VASP 6.6.1 calculations with PBE supplied the formation energy and density of states near the Fermi level of the 7 crystals of space group Pnma tabulated below. The mean atomic mass is not a calculated result. It follows from the chemical formula.

| crystal | formation energy (eV/atom) | mean atomic mass (u) | DOS within 0.2 eV of the Fermi level (states/eV per atom) |
|---|---|---|---|
| TiCu | -0.03 | 55.7 | 1.3 |
| MnAs | -0.24 | 64.9 | 1.0 |
| YNi | -0.45 | 73.8 | 0.8 |
| RhGe | -0.54 | 87.8 | 0.5 |
| AlNi | -0.57 | 42.8 | 0.4 |
| PtSi | -0.67 | 111.6 | 0.2 |
| TiSe | -1.11 | 63.4 | 0.6 |

- Crystals with a higher formation energy tend to have a higher density of states near the Fermi level as well.
- Compared with TiSe, AlNi has a higher formation energy, -0.57 eV/atom against -1.11 eV/atom. Even so, its density of states near the Fermi level of 0.4 states/eV per atom is lower than that of TiSe, 0.6 states/eV per atom.
- TiCu shows the highest formation energy in the table (-0.03 eV/atom), while TiSe shows the lowest (-1.11 eV/atom).